Computed maximum shift of a host atom and outward shift of the neighbours across point defects in crystals that contain indium

Calculations with PBEsol in the unnamed plane-wave code gave the maximum shift of a host atom and outward shift of the neighbours shown here. The set covers 12 point defects in crystals that contain indium.

\begin{tabular}{lrrrr}
\hline
crystal & crystal structure & defect & max. shift of a host atom (Å) & mean outward shift of neighbours (Å) \\
\hline
AlGaIn4As6 & Cm & In vacancy (site 2 of 2), cell of 35 atoms & 0.453 & -0.34 \\
Al3InAs3P & Pm & Al-on-In antisite, cell of 32 atoms & 0.142 & -0.14 \\
AlGa3In4N8 & Cm & N vacancy (site 2 of 8), cell of 31 atoms & 0.237 & -0.12 \\
GaIn3As4 & Cm & As-on-In antisite (site 3 of 3), cell of 32 atoms & 0.074 & -0.03 \\
AlGaIn2SbAs3 & Pm & As-on-In antisite (next to 2 As and 2 Sb), cell of 32 atoms & 0.122 & -0.02 \\
Ba4Mg2In2Si3Ge & Fmm2 & In vacancy, cell of 23 atoms & 0.236 & 0.01 \\
Y3Al2GaIn2N8 & Cm & Y-on-In antisite (site 2 of 2), cell of 32 atoms & 0.198 & 0.03 \\
GaInAsP & Pmm2 & As-on-P antisite, cell of 32 atoms & 0.070 & 0.07 \\
Ga4In3Sb6As & Cm & As-on-Ga antisite (site 1 of 4), cell of 28 atoms & 0.149 & 0.09 \\
Y3ScAl4In4N12 & P3m1 & In vacancy (site 1 of 2), cell of 23 atoms & 0.224 & 0.11 \\
MgGaInO4 & R3m & In-on-Ga antisite, cell of 28 atoms & 0.132 & 0.13 \\
GaIn2As3 & Imm2 & In-on-Ga antisite, cell of 30 atoms & 0.150 & 0.14 \\
\hline
\end{tabular}

The outward shift of the neighbours gives no useful guide to the maximum shift of a host atom for these crystals. Top of the range in outward shift of the neighbours: the In-on-Ga antisite in GaIn2As3, 0.14 Å. Bottom: the In vacancy in AlGaIn4As6, -0.34 Å.